The values in the table were not taken from experiment but calculated with PBEsol in Elk: they gave the band gap and effective hole mass of 6 crystals that contain nitrogen. The calculations started from structures that had been relaxed with r2SCAN. We obtained the mean atomic mass from the formula of each crystal, not from the calculations.

| crystal | band gap (eV) | mean atomic mass (u) | hole mass (mₑ) |
|---|---|---|---|
| SrMg2N2 (P-3m1) | 1.8 | 32.8 | 0.472 |
| CaMg2N2 (P-3m1) | 2.1 | 23.3 | 0.457 |
| GaAlN2 (P-4m2) | 2.8 | 31.2 | 0.511 |
| AlN (zinc blende) | 3.2 | 20.5 | 0.652 |
| GaN (zinc blende) | 1.7 | 41.9 | 0.351 |
| YInN2 (P3m1) | 1.2 | 57.9 | 0.441 |

The table showed a tendency for the effective hole mass to be larger in crystals whose band gap was larger. This did not hold for CaMg2N2 and SrMg2N2. Although the band gap was larger for CaMg2N2 (2.1 eV) than for SrMg2N2 (1.8 eV), the effective hole mass of CaMg2N2 (0.457 mₑ) was smaller than that of SrMg2N2 (0.472 mₑ).